This table lists the mean nearest-neighbour distance and density of 12 elemental crystals. All values were calculated with PET-MAD-S 1.6 in UPET.

| crystal | structure | mean nearest-neighbour distance (Å) | density (g/cm³) |
|---|---|---|---|
| Cs | bcc | 5.345 | 1.88 |
| In | bcc | 3.250 | 7.22 |
| Te | C2/m | 3.188 | 6.53 |
| Bi | R-3m | 3.069 | 9.43 |
| Ti | bcc | 2.823 | 4.59 |
| Si | bcc | 2.638 | 3.30 |
| Al | Ia-3 | 2.535 | 1.94 |
| Ga | R-3m | 2.517 | 5.39 |
| Ge | R-3 | 2.468 | 5.76 |
| V | Pm-3n | 2.455 | 6.24 |
| Mn | P4_132 | 2.334 | 8.60 |
| C | P4_32_12 | 1.569 | 3.55 |

The largest mean nearest-neighbour distance here is that of Cs, 5.345 Å, and the smallest is that of C, 1.569 Å. We see no clear connection between the density and the mean nearest-neighbour distance of these crystals.